**Computed maximum zone-centre phonon frequency without LO shift, band gap, volume per atom and effective hole mass for crystals that contain zinc**

Listed below are the maximum zone-centre phonon frequency without LO shift, band gap, volume per atom and effective hole mass of 8 crystals that contain zinc, as calculated with PBEsol in the unnamed plane-wave code.

```
crystal           max. phonon at Γ, no LO shift (cm⁻¹)  band gap (eV)  volume per atom (Å³)  hole mass (mₑ)
ZnCO3 (R-3c)                                   1401.11            3.7                  9.31           1.584
MgZnO2 (P-3m1)                                  641.49            1.9                  9.53           1.250
KLaZnH6 (P3m1)                                 1305.29            1.3                 10.79           0.505
Sr2ZnH6 (I4/mmm)                               1405.14            1.1                 11.22           0.250
Zn3AlInO6 (R3m)                                 671.70            1.3                 11.44           1.065
MgZn4Se4S (R3m)                                 333.35            1.4                 22.40           0.299
Zn2TeSe (P3m1)                                  212.03            0.5                 25.11           0.205
ZnCdTe2 (P-4m2)                                 171.42            0.8                 30.91           0.157
```

Crystals with a larger band gap tend to have a larger effective hole mass as well. An exception to this tendency is provided by MgZn4Se4S and Zn3AlInO6: MgZn4Se4S has the larger band gap of the two (1.4 eV against 1.3 eV), yet its effective hole mass (0.299 mₑ) is smaller than that of Zn3AlInO6 (1.065 mₑ). Values of the effective hole mass range from 0.157 mₑ for ZnCdTe2 to 1.584 mₑ for ZnCO3.